Scope: 16 crystals with the zinc-blende structure. Quantities: formation energy, elastic constant C12, Debye temperature and lattice parameter a. All were calculated with SevenNet-0 in SevenNet.

\begin{tabular}{lrrrr}
\hline
crystal & formation energy (eV/atom) & C12 (GPa) & elastic Debye temperature (K) & a (Å) \\
\hline
AlN & -1.44 & 167.99 & 833 & 4.40 \\
BP & -0.45 & 153.04 & 711 & 4.53 \\
MgO & -2.63 & 96.12 & 590 & 4.62 \\
ScN & -1.69 & 130.70 & 529 & 4.90 \\
AlP & -0.65 & 71.95 & 443 & 5.50 \\
SnC & 0.74 & 125.33 & 436 & 5.09 \\
ZnO & -1.46 & 118.70 & 372 & 4.63 \\
InN & 0.05 & 96.16 & 359 & 5.06 \\
NbC & 0.00 & 180.85 & 353 & 4.86 \\
SiGe & -0.01 & 58.29 & 342 & 5.60 \\
GaP & -0.42 & 56.59 & 318 & 5.51 \\
InAs & -0.23 & 31.01 & 189 & 6.19 \\
MgTe & -0.90 & 30.02 & 186 & 6.51 \\
GeSn & 0.04 & 33.53 & 160 & 6.21 \\
InSb & -0.12 & 31.32 & 155 & 6.63 \\
HgS & -0.13 & 42.07 & 122 & 6.01 \\
\hline
\end{tabular}

- AlN has the highest Debye temperature in the table, at 833 K. HgS has the lowest, at 122 K.
- Crystals with a higher Debye temperature mostly have a smaller lattice parameter a.
- AlP and NbC go against this. AlP has the higher Debye temperature (443 K against 353 K), yet its lattice parameter a is larger: 5.50 Å against 4.86 Å.
- Moving down the group in BP 711 K, AlP 443 K, GaP 318 K, the Debye temperature decreases every time.
- Grouped by whether they contain nitrogen: mean Debye temperature is 574 K for the 3 that do and 337 K for those that do not.